**Table of maximum gap near the Fermi level and maximum atomic spin moment: point defects in crystals that contain lithium**

The table lists the maximum gap near the Fermi level and maximum atomic spin moment of 8 point defects in crystals that contain lithium, calculated with HSE06 in the unnamed code. All calculations use structures previously relaxed with PBEsol.

\begin{tabular}{lrrrr}
\hline
crystal & crystal structure & defect & max. gap near the Fermi level (eV) & max. spin moment of an atom (μB) \\
\hline
CsLiMoO4 & F-43m & Mg-doped, cell of 28 atoms & 5.577 & 0.108 \\
Li2AlGaO4 & C2/m & Al vacancy, cell of 31 atoms & 5.064 & 0.452 \\
Li2TaNbO6 & R3 & Ti-doped, cell of 40 atoms & 4.597 & 0.126 \\
LiAlO2 & P4\_12\_12 & Sn-doped, cell of 32 atoms & 3.695 & 0.135 \\
KLi4NbO5 & P-1 & W-doped, cell of 44 atoms & 3.428 & 0.400 \\
NaLiCr2F8 & Immm & Pb-doped, cell of 36 atoms & 3.344 & 2.412 \\
LiTa2AgO6 & R3 & Ta vacancy (site 2 of 2), cell of 39 atoms & 2.257 & 0.580 \\
LiH & rock salt & H vacancy, cell of 53 atoms & 2.155 & 0.015 \\
\hline
\end{tabular}

Pb-doped NaLiCr2F8 has the largest maximum atomic spin moment, 2.412 μB, while the H vacancy in LiH has the smallest, 0.015 μB. The maximum gap near the Fermi level and the maximum atomic spin moment vary here without an evident connection.